For 8 crystals that contain barium, the band gaps were calculated with revTPSS, using VASP, and the results are collected in the following table. The geometries were taken from an earlier relaxation carried out with PBE. The mean atomic mass is not a result of the calculations but follows directly from the chemical formula.

| crystal | mean atomic mass (u) | band gap (eV) |
|---|---|---|
| CsBa2AsCl2 (P-6m2) | 92.2 | 1.3 |
| BaSrHf2O6 (P4/mmm) | 67.8 | 3.6 |
| Ba2TaInO6 (P4/mmm) | 66.6 | 0.7 |
| Ba2TaFeO6 (P4/mmm) | 60.7 | 0.0 |
| Ba2TaMnO6 (P4/mmm) | 60.7 | 0.0 |
| Ba2RuSnO6 (P4/mmm) | 59.0 | 0.0 |
| Ba2TiSnO6 (Pmm2) | 53.7 | 1.8 |
| Ba2ZrTiO6 (Fm-3m) | 51.0 | 2.4 |

A mean band gap of 0.2 eV is obtained for the 3 crystals that contain tantalum, and one of 1.8 eV for the rest. If the crystals are sorted by band gap, the values of mean atomic mass show no recognisable trend.